**Results for crystals of three elements: maximum zone-centre phonon frequency without LO shift and band gap**

Below are maximum zone-centre phonon frequency without LO shift and band gap for 12 crystals of three elements. These are calculated values, obtained with GAM in VASP 6.6.1.

```
crystal,structure,"max. phonon at Γ, no LO shift (cm⁻¹)",band gap (eV)
NaPN2,I-42d,1108,4.9
AgPN2,I-42d,1098,2.1
CuPN2,I-42d,1039,2.2
ZnSnO3,I4/mcm,850,0.5
AlAgO2,P6_3/mmc,733,1.5
AlCuS2,P6_3/mmc,463,1.9
IrGeP,Pmn2_1,446,0.0
NbAl3Ni2,P4/mmm,361,0.0
TaAl3Ni2,P4/mmm,352,0.0
Mg6Se5S,C2/m,310,1.9
AlCuPd2,I4/mmm,288,0.0
Al2NiAg,Heusler,285,0.0
```

Crystals with a higher maximum zone-centre phonon frequency without LO shift mostly have a larger band gap as well. An exception: IrGeP has a higher maximum zone-centre phonon frequency without LO shift than Mg6Se5S (446 cm⁻¹ against 310 cm⁻¹), yet its band gap of 0.0 eV is smaller than the 1.9 eV of Mg6Se5S.